With r2SCAN+rVV10 in the unnamed plane-wave code, the elastic constant C12, transverse speed of sound, lattice parameter c and Young's modulus were calculated for 6 crystals of space group I-42m that contain oxygen. The results are listed in the table.

\begin{tabular}{lrrrr}
\hline
crystal & C12 (GPa) & transverse speed of sound (km/s) & c (Å) & Young's modulus (GPa) \\
\hline
Be3HgO4 & 148.37 & 3.45 & 7.9061 & 211.28 \\
MgBe3O4 & 141.35 & 5.93 & 7.7847 & 270.36 \\
ZnBe3O4 & 153.48 & 5.27 & 7.8204 & 289.91 \\
CaBe3O4 & 127.17 & 4.52 & 7.0291 & 170.88 \\
Be3CoO4 & 156.28 & 5.22 & 7.8165 & 273.81 \\
Be3CdO4 & 142.08 & 4.14 & 7.7835 & 217.62 \\
\hline
\end{tabular}

At the top of the range in elastic constant C12 stands Be3CoO4, with 156.28 GPa. At the bottom stands CaBe3O4, with 127.17 GPa. On the whole, the elastic constant C12 is higher in crystals whose Young's modulus is higher. The trend is not without exceptions. Against this tendency, the elastic constant C12 of MgBe3O4 (141.35 GPa) is lower than that of Be3HgO4 (148.37 GPa), although MgBe3O4 has a higher Young's modulus (270.36 GPa against 211.28 GPa).